**Computed values of Young's modulus, Poisson's ratio and Debye temperature for crystals that contain oxygen**

Listed in the table are the Young's modulus, Poisson's ratio and Debye temperature of 13 crystals that contain oxygen, computed with SevenNet-0 using the SevenNet code. The mean atomic mass was not obtained from the calculations but simply worked out from each formula.

<table>
<tr><th>crystal</th><th>structure</th><th>mean atomic mass (u)</th><th>Young's modulus (GPa)</th><th>Poisson's ratio</th><th>elastic Debye temperature (K)</th></tr>
<tr><td>Al4CdCuO8</td><td>F-43m</td><td>29.42</td><td>145.63</td><td>0.36</td><td>517</td></tr>
<tr><td>KNaTa2O6</td><td>P4/mmm</td><td>52.00</td><td>267.75</td><td>0.26</td><td>564</td></tr>
<tr><td>BaTiO2</td><td>R3m</td><td>54.30</td><td>43.61</td><td>0.39</td><td>228</td></tr>
<tr><td>Nb2CO</td><td>Imm2</td><td>53.46</td><td>230.14</td><td>0.35</td><td>494</td></tr>
<tr><td>Zr6SnPbO8F12</td><td>F-43m</td><td>43.90</td><td>164.27</td><td>0.31</td><td>468</td></tr>
<tr><td>Sc2Sn2O7</td><td>C2/m</td><td>39.94</td><td>99.11</td><td>0.35</td><td>391</td></tr>
<tr><td>SrRu2PbO6</td><td>Imm2</td><td>59.30</td><td>98.42</td><td>0.39</td><td>308</td></tr>
<tr><td>In2GeSnO7</td><td>Cm</td><td>48.45</td><td>102.85</td><td>0.33</td><td>361</td></tr>
<tr><td>La3Y3Nb2O14</td><td>Pm</td><td>49.69</td><td>160.89</td><td>0.24</td><td>456</td></tr>
<tr><td>ZrSiGeSnO8</td><td>Pmmm</td><td>36.55</td><td>250.13</td><td>0.30</td><td>625</td></tr>
<tr><td>YCrO3</td><td>R3c</td><td>37.78</td><td>166.99</td><td>0.30</td><td>507</td></tr>
<tr><td>ZnAgPO4</td><td>I-4</td><td>38.32</td><td>48.15</td><td>0.34</td><td>277</td></tr>
<tr><td>LaTiAl2O6</td><td>P-3m1</td><td>33.67</td><td>161.99</td><td>0.33</td><td>524</td></tr>
</table>

As a rule, though not without exceptions, the crystals whose Young's modulus is higher also have a higher Debye temperature. One exception is worth pointing out: Nb2CO has a higher Young's modulus than LaTiAl2O6 (230.14 GPa against 161.99 GPa), but its Debye temperature is lower, 494 K compared with 524 K. We see a further exception when Zr6SnPbO8F12 is compared with Al4CdCuO8. Here Zr6SnPbO8F12 has the higher Young's modulus, 164.27 GPa against 145.63 GPa for Al4CdCuO8. Its Debye temperature, however, is lower: 468 K for Zr6SnPbO8F12 and 517 K for Al4CdCuO8. Of all the crystals in the table, ZrSiGeSnO8 has the highest Debye temperature, at 625 K, and BaTiO2 the lowest Debye temperature, at 228 K.